**Calculated volume per atom and density for crystals of two elements**

Below you'll find the volume per atom and density of 15 crystals of two elements. Everything was calculated in the unnamed plane-wave code at the PBE level.

```
crystal	volume per atom (Å³)	density (g/cm³)
Sb2Se3 (P4_2/nnm)	30.7	5.19
Cu3N (Pm-3m)	14.0	6.06
TaV (CsCl type)	15.9	12.07
AlC (P6_3/mmc)	12.3	2.64
Mo2Sn (P6/mmm)	18.1	9.53
Bi2Te3 (C2/m)	36.7	7.24
CsAg2 (F-43m)	29.6	6.53
NaF (Pm-3n)	20.9	1.67
Be3Te4 (I-42m)	24.7	5.16
AgF (zinc blende)	20.4	5.16
Na3H8 (Fm-3m)	17.3	0.67
Al3Cl (ReO3 type)	39.6	1.22
NbCu (rock salt)	16.8	7.72
Nb2Br (R3m)	20.3	7.26
Si2Cl (P4/mmm)	21.6	2.35
```

The largest volume per atom in the table belongs to Al3Cl, at 39.6 Å³, and the smallest to AlC, at 12.3 Å³. As far as this table goes, volume per atom and density look unrelated. So the density in g/cm³ is 1.6605 times the mean atomic mass in u, divided by the volume per atom in Å³.